What the table holds is the ionisation energy and layer spacing of 9 sheets that contain germanium, and every value comes from a rev-vdW-DF2 calculation run in Quantum ESPRESSO.

```json
[
  {"crystal": "ZnGeCl6", "form": "2 layers", "ionisation energy (eV)": 7.831, "layer spacing (Å)": 5.8163},
  {"crystal": "GePbS3", "form": "2 layers", "ionisation energy (eV)": 6.068, "layer spacing (Å)": 7.0049},
  {"crystal": "Ge2NCl", "form": "2 layers", "ionisation energy (eV)": 5.768, "layer spacing (Å)": 10.1331},
  {"crystal": "TiGeO3", "form": "2 layers", "ionisation energy (eV)": 5.588, "layer spacing (Å)": 6.5354},
  {"crystal": "GePbPBr", "form": "2 layers", "ionisation energy (eV)": 5.404, "layer spacing (Å)": 11.5431},
  {"crystal": "GeS", "form": "4 layers", "ionisation energy (eV)": 5.084, "layer spacing (Å)": 5.2636},
  {"crystal": "GeC", "form": "turned 180°, C over Ge", "ionisation energy (eV)": 5.082, "layer spacing (Å)": 3.5376},
  {"crystal": "GeTe", "form": "2 layers", "ionisation energy (eV)": 4.879, "layer spacing (Å)": 6.8980},
  {"crystal": "GeSb2Te4", "form": "2 layers", "ionisation energy (eV)": 4.734, "layer spacing (Å)": 13.9939}
]
```

Sorting these crystals by ionisation energy tells us nothing clear about their layer spacing. Nothing in the table has a layer spacing above that of GeSb2Te4, 13.9939 Å, or below that of GeC, 3.5376 Å.